### Calculated band gap, electron affinity and ionisation energy for films that contain sulfur

The table below lists the band gap, electron affinity and ionisation energy of 8 films that contain sulfur, which I calculated with LAK in VASP. The geometries came from an earlier relaxation with PBE.

| crystal | crystal structure | film | band gap (eV) | electron affinity (eV) | ionisation energy (eV) |
|---|---|---|---|---|---|
| Sn2SO3(010) | – | 12 Å, S at the surface | 0.40 | 5.639 | 6.04 |
| TaTlS3(010) | Pnma | 5.3 Å | 1.66 | 4.928 | 6.59 |
| Cd4HgS5(100) | I-4m2 | 8.4 Å | 1.82 | 4.417 | 6.24 |
| CuAgS(010) | Cmcm | 13.7 Å | 0.73 | 4.164 | 4.89 |
| Ge3TeSeS(010) | Cm | 4.0 Å | 1.27 | 3.877 | 5.15 |
| ZnS(10-10) | wurtzite | 6.7 Å | 3.07 | 3.310 | 6.38 |
| LaBiS3(11-20) | P3m1 | 9.2 Å | 2.45 | 3.020 | 5.47 |
| K2TaAgS4(010) | Fddd | 13.5 Å | 2.32 | 2.976 | 5.29 |

The smallest electron affinity belonged to K2TaAgS4(010) (2.976 eV) and the largest electron affinity to Sn2SO3(010) (5.639 eV). Crystals with a larger band gap mostly had a smaller electron affinity. This did not hold for TaTlS3(010) compared with CuAgS(010). With a larger band gap of 1.66 eV against 0.73 eV, TaTlS3(010) still had a larger electron affinity, 4.928 eV against 4.164 eV.